Below are calculated work function, mean nearest-neighbour distance and surface energy for 11 films that contain silicon. The calculations used r2SCAN and ran in the unnamed plane-wave code.

\begin{tabular}{lrrrrr}
\hline
crystal & crystal structure & film & work function (eV) & mean nearest-neighbour distance (Å) & surface energy (J/m²) \\
\hline
Si3C(11-20) & R3m & 4.9 Å & 5.2 & 1.97 & 1.2 \\
SiC(11-20) & R3m & 4.6 Å & 5.1 & 1.71 & 2.9 \\
NiPtSi2(010) & Pmc2\_1 & 17.2 Å & 4.7 & 2.31 & 2.2 \\
Si4C(010) & C2/m & 7.0 Å & 4.7 & 1.98 & 1.2 \\
NiSi(001) & Pnma & 14.0 Å & 4.5 & 2.26 & 2.0 \\
Ta2NbSi2Ge4(001) & C222 & 20.0 Å & 4.4 & 2.61 & 1.9 \\
TiSi(010) & Pnma & 3.6 Å & 4.3 & 2.47 & 2.0 \\
MoSi2(11-20) & P6\_222 & 6.1 Å & 4.3 & 2.51 & 2.2 \\
Si2C(001) & Fd-3m & 8.1 Å & 4.0 & 1.99 & 0.7 \\
Y2AlSi2(100) & Immm & 8.2 Å & 3.6 & 2.66 & 1.5 \\
Sc2AlSi2(100) & P4/mbm & 13.1 Å & 3.6 & 2.55 & 1.5 \\
\hline
\end{tabular}

Sort the crystals by work function, and the mean nearest-neighbour distance mostly falls as you go. The tendency does not hold for Ta2NbSi2Ge4(001) and Si2C(001). With 4.4 eV against 4.0 eV, Ta2NbSi2Ge4(001) has the larger work function, but with 2.61 Å against 1.99 Å, its mean nearest-neighbour distance is larger. On average, the work function is 4.8 eV for the 4 crystals that contain carbon, and 4.2 eV for the others.